**Minimum direct gap and formation energy, computed for crystals that contain lanthanum**

Values of minimum direct gap and formation energy for 8 crystals that contain lanthanum are given below. They were computed with the unnamed code using r2SCAN+D3(BJ)-ATM. Mean atomic masses are obtained from the formulas and are independent of the calculations.

\begin{tabular}{lrrr}
\hline
crystal & minimum direct gap (eV) & formation energy (eV/atom) & mean atomic mass (u) \\
\hline
LaLuAl2O6 (R32) & 5.470 & -3.60 & 46 \\
LaLuO3 (Pnma) & 4.646 & -3.83 & 72 \\
NaLaZr2O6 (Imm2) & 4.369 & -3.49 & 44 \\
La2O3 (P-3m1) & 4.346 & -3.72 & 65 \\
Sr2LaNbO6 (Fm-3m) & 3.637 & -3.18 & 50 \\
NaLaZr2O6 (Fm-3m) & 3.131 & -3.36 & 44 \\
LaLuS3 (Pnma) & 2.611 & -2.54 & 82 \\
LaAgSO (P3m1) & 0.329 & -1.95 & 74 \\
\hline
\end{tabular}

- Among the crystals listed, formation energy is highest for LaAgSO and lowest for LaLuO3, with −1.95 eV/atom and −3.83 eV/atom respectively.
- The data show a general tendency for minimum direct gap to fall as formation energy rises.
- LaLuAl2O6 and LaLuO3 do not follow this tendency. The formation energy of LaLuAl2O6 is higher (−3.60 eV/atom vs. −3.83 eV/atom), yet its minimum direct gap is larger than that of LaLuO3 (5.470 eV vs. 4.646 eV).